This table records the shear modulus and longitudinal speed of sound calculated for 11 crystals of space group R3m. UPET 0.3.1 was used with PET-OMAD-S throughout.

```
crystal      shear modulus (GPa)  longitudinal speed of sound (km/s)
Cs4SnTe3S                   5.21                                2.02
Mg5Te3Se2                  10.52                                3.78
Ge7Sn3                     27.65                                4.05
HfTaVC2                   130.60                                5.68
Ta3Al2Si2C3                96.25                                5.83
ZrVWC2                    107.83                                6.17
Si3Ge                      48.00                                6.80
Sc3GaIn3N7                111.40                                7.12
ScVNO                     125.93                                8.38
Si7C3                      64.43                                8.53
Si4SnC5                   143.95                                9.48
```

The calculated shear modulus was highest for Si4SnC5 (143.95 GPa) and lowest for Cs4SnTe3S (5.21 GPa). Crystals with a higher shear modulus mostly had a higher longitudinal speed of sound as well. One counterexample was HfTaVC2, whose shear modulus of 130.60 GPa was higher than that of Si7C3, at 64.43 GPa. Its longitudinal speed of sound, 5.68 km/s, was nevertheless lower than the 8.53 km/s found for Si7C3. Splitting the table into the 3 crystals that contain vanadium and the rest gave mean shear moduli of 121.45 GPa and 63.43 GPa.